Change in volume per atom and distance to the site's neighbours of point defects in crystals that contain yttrium

This entry gives change in volume per atom and distance to the site's neighbours for 9 point defects in crystals that contain yttrium. The values come from SevenNet-l3i5+D3(BJ) calculations in SevenNet.

| crystal | crystal structure | defect | change in volume (%) | mean distance to neighbours (Å) |
|---|---|---|---|---|
| YGa2InN4 | I-4 | Hf-doped, cell of 32 atoms | −1.11 | 2.0903 |
| YInN2 | R-3m | S-doped, cell of 28 atoms | 3.61 | 2.5713 |
| Y2O3 | Ia-3 | Sc-doped, cell of 40 atoms | −1.40 | 2.1717 |
| YTaO4 | P2/c | 12.5% N | 0.63 | 1.9070 |
| Y4AsClO4 | P2/m | 12.5% N | 0.55 | 2.2704 |
| Y2Sc3N5 | C2/m | C-doped, cell of 30 atoms | 0.65 | 2.3588 |
| YScN2 | C2/m | Cd-doped, cell of 32 atoms | −1.06 | 2.4450 |
| Y3Sc4N7 | C2/m | Ca-doped, cell of 42 atoms | 1.11 | 2.4157 |
| Y2Ti2O7 | Fd-3m | S-doped, cell of 44 atoms | 5.18 | 2.4846 |

The change in volume per atom follows the distance to the site's neighbours in most cases. A larger distance to the site's neighbours tends to mean a larger change in volume per atom. Sc-doped Y2O3 goes against this: its distance to the site's neighbours is larger than that of YTaO4 with 12.5% N (2.1717 Å against 1.9070 Å), yet its change in volume per atom is smaller (−1.40 % against 0.63 %). S-doped YInN2 has the largest distance to the site's neighbours in the table, 2.5713 Å. YTaO4 with 12.5% N has the smallest distance to the site's neighbours, 1.9070 Å.